I used VASP with LAK to calculate the band gaps for 11 crystals of space group C2/c that contain oxygen. The table gives the values I obtained. Before these calculations, I had relaxed the crystal structures with PBEsol. Unlike the other columns, the mean atomic mass comes from the formula and not from the calculations.

| crystal | mean atomic mass (u) | band gap (eV) |
|---|---|---|
| LiNbO3 | 29.6 | 4.2 |
| SbO2 | 51.3 | 2.9 |
| Pb2TeO5 | 77.7 | 2.8 |
| ScTaO4 | 48.3 | 4.4 |
| Sr2TeO5 | 47.9 | 3.4 |
| MgTiO3 | 24.0 | 4.0 |
| CsSbO2 | 71.7 | 2.8 |
| Ag2GeO2 | 64.1 | 1.7 |
| Ca2TeO5 | 36.0 | 3.4 |
| KSbO2 | 48.2 | 2.3 |
| Ge2SnO6 | 40.0 | 3.1 |

The band gap ranges from 1.7 eV for Ag2GeO2 to 4.4 eV for ScTaO4. As far as I can see, the mean atomic mass tends to be lower where the band gap is larger, with some exceptions. For ScTaO4 and Ca2TeO5, the relation is reversed. The band gap of ScTaO4 is larger (4.4 eV against 3.4 eV), but its mean atomic mass is higher (48.3 u against 36.0 u). The 3 crystals that contain antimony have a mean band gap of 2.7 eV, while the others have a mean of 3.4 eV.